This table lists the effective electron masses of 7 crystals of space group R3, calculated with r2SCAN in GPAW 26.7.0. Before these calculations, all structures had been relaxed with PBEsol. The mean atomic mass is taken from the formula rather than from the calculations.

```
crystal     electron mass (mₑ)  mean atomic mass (u)
Na2NbBiO6                0.434                 44.39
MgZnSn2O6                0.268                 42.31
CaNb2O6                  2.580                 35.76
ScAlGaInO6               0.357                 35.25
MgZnGe2O6                0.296                 33.09
Mg2TiGeO6                1.530                 26.51
MgZnSi2O6                0.399                 24.18
```

Sorting by effective electron mass doesn't bring the mean atomic mass into any clear order here. On average, the effective electron mass is 0.321 mₑ for the 3 crystals that contain zinc and 1.225 mₑ for the rest.